For 8 crystals that contain zinc, the Fermi velocity, density of states near the Fermi level and formation energy were calculated with HSE06 using the unnamed plane-wave code, and the table gives the results.

```
crystal     structure  mean Fermi velocity (×10⁵ m/s)  DOS within 0.2 eV of the Fermi level (states/eV per atom)  formation energy (eV/atom)
Zn2Si    antifluorite                            10.5                                                       0.17                        0.12
Zn2Ge    antifluorite                            10.6                                                       0.16                        0.07
MgScZn2       Heusler                             8.6                                                       0.30                       −0.31
ZnN       zinc blende                             5.4                                                       0.65                        0.90
LaZnAl          P-6m2                             4.5                                                       0.65                       −0.47
Zn2Sn    antifluorite                            12.3                                                       0.21                        0.13
BaZn2Ni           R3m                             5.4                                                       0.55                       −0.18
Zn2InN           R-3m                             6.1                                                       0.22                        0.22
```

As the density of states near the Fermi level increases, the Fermi velocity mostly decreases. Compare MgScZn2 with Zn2InN: the density of states near the Fermi level is 0.30 states/eV per atom against 0.22 states/eV per atom, while the Fermi velocity is 8.6 ×10⁵ m/s against 6.1 ×10⁵ m/s, so MgScZn2 has the higher Fermi velocity despite the higher density of states near the Fermi level.